## Effective electron mass and density in a set of crystals that contain silicon

The table below lists the effective electron mass and density of 12 crystals that contain silicon, all calculated with PBEsol in CP2K.

```
crystal	electron mass (mₑ)	density (g/cm³)
TiSiO4 (Pmn2_1)	1.129	4.217
Si3GeO8 (C2)	0.596	2.760
Si2GeSnO8 (C2)	0.580	3.485
SiO2 (P3_221)	0.486	2.644
SiSbAsO7 (P6_3)	0.482	3.968
ZrSiC2 (R3m)	0.470	4.479
Si2GeC3 (P6_3mc)	0.423	4.148
SiSnN2O (Cc)	0.407	4.202
Si3SnO8 (Immm)	0.332	5.031
Ca2SiGeO6 (Fm-3m)	0.270	4.601
SiGeSn2O8 (Immm)	0.186	6.040
CdAgAuSiS4 (I-4)	0.111	5.507
```

On the whole, the density goes down as the effective electron mass goes up: where the effective electron mass is larger, the density tends to be lower. TiSiO4 and SiO2 go against this. Although TiSiO4 has the larger effective electron mass of the two, 1.129 mₑ against 0.486 mₑ, its density is higher, 4.217 g/cm³ against 2.644 g/cm³.

ZrSiC2 and SiSnN2O are another exception: ZrSiC2 has the larger effective electron mass (0.470 mₑ against 0.407 mₑ), yet its density is higher, at 4.479 g/cm³ compared with 4.202 g/cm³. The density spans from 2.644 g/cm³ for SiO2 to 6.040 g/cm³ for SiGeSn2O8.